**Calculated lattice parameter a and Fermi velocity for crystals of the CsCl type**

The table below lists the lattice parameter a and Fermi velocity of 9 crystals of the CsCl type, all calculated with RPBE in SIESTA.

```json
[
  {"crystal": "SrCd", "a (Å)": 4.045, "mean Fermi velocity (×10⁵ m/s)": 6.072},
  {"crystal": "ScCd", "a (Å)": 3.575, "mean Fermi velocity (×10⁵ m/s)": 3.352},
  {"crystal": "HfCu", "a (Å)": 3.262, "mean Fermi velocity (×10⁵ m/s)": 2.441},
  {"crystal": "WMo", "a (Å)": 3.189, "mean Fermi velocity (×10⁵ m/s)": 6.005},
  {"crystal": "NbCu", "a (Å)": 3.149, "mean Fermi velocity (×10⁵ m/s)": 3.885},
  {"crystal": "CoPt", "a (Å)": 3.048, "mean Fermi velocity (×10⁵ m/s)": 2.385},
  {"crystal": "AlIr", "a (Å)": 3.028, "mean Fermi velocity (×10⁵ m/s)": 3.811},
  {"crystal": "AlCu", "a (Å)": 3.025, "mean Fermi velocity (×10⁵ m/s)": 9.183},
  {"crystal": "FeCo", "a (Å)": 2.877, "mean Fermi velocity (×10⁵ m/s)": 3.877}
]
```

- With 4.045 Å, SrCd shows the largest lattice parameter a in the table, while the smallest lattice parameter a, 2.877 Å, belongs to FeCo.
- Here the Fermi velocity and the lattice parameter a appear to be largely unrelated.
- Close agreement in Fermi velocity between SrCd (6.072 ×10⁵ m/s) and WMo (6.005 ×10⁵ m/s) is not matched by their lattice parameter a, which is 4.045 Å and 3.189 Å.